Summary of density of states near the Fermi level and work function for films with (101) faces

The table lists the density of states near the Fermi level and work function of 6 films with (101) faces, calculated with LDA in VASP. Before these calculations, the crystal structures were relaxed with PBE.

| crystal | crystal structure | film | DOS within 0.2 eV of the Fermi level (states/eV per atom) | work function (eV) |
|---|---|---|---|---|
| ZnPd(101) | P4/mmm | 4.4 Å | 0.3 | 4.9 |
| CsMn2P2(101) | I4/mmm | 7.4 Å | 0.6 | 4.0 |
| TiH2(101) | I4/mmm | 12.7 Å | 0.6 | 4.5 |
| CuO(101) | P4_2/mmc | 7.7 Å | 0.7 | 5.9 |
| CaCo2As2(101) | I4/mmm | 3.7 Å | 0.8 | 4.7 |
| CrSb2(101) | I4/mcm | 6.5 Å | 0.9 | 4.7 |

CuO(101) had the largest work function, 5.9 eV, and CsMn2P2(101) the smallest, 4.0 eV. We saw no clear link between the density of states near the Fermi level and the work function of these crystals.